## Data set of effective hole mass, Poisson's ratio and shear modulus for crystals that contain cadmium

The table below contains 7 crystals that contain cadmium. For each of them it gives the effective hole mass, Poisson's ratio and shear modulus, which were calculated with PBEsol using the unnamed plane-wave code.

```
crystal             hole mass (mₑ)  Poisson's ratio  shear modulus (GPa)
MgCdSi2P4 (I-4)                0.3             0.30                 36.2
Cd2SiGeAs2P2 (C2)              0.1             0.29                 34.2
MgCdSi2As4 (I-4)               0.2             0.30                 29.7
CdPb2SeS2 (P-3m1)              0.5             0.33                 24.8
MgZnCd2TeS3 (Pm)               0.3             0.35                 18.1
MgZnCd2TeSe3 (P1)              0.2             0.35                 17.0
Mg2CdSeS2 (Cmc2_1)             0.7             0.36                 16.5
```

Mg2CdSeS2 has the largest effective hole mass in this set, 0.7 mₑ, while Cd2SiGeAs2P2 has the smallest, 0.1 mₑ. Crystals with a larger effective hole mass mostly have a higher Poisson's ratio as well, though not in every case.

Compare MgCdSi2P4 with MgZnCd2TeSe3. Although MgCdSi2P4 has the larger effective hole mass (0.3 mₑ, against 0.2 mₑ for MgZnCd2TeSe3), its Poisson's ratio of 0.30 is lower than the 0.35 of MgZnCd2TeSe3. The mean effective hole mass is 0.5 mₑ for the 3 crystals that contain sulfur and 0.2 mₑ for all the others. These results do not tell whether every crystal listed can actually be made. Some are known only from calculations.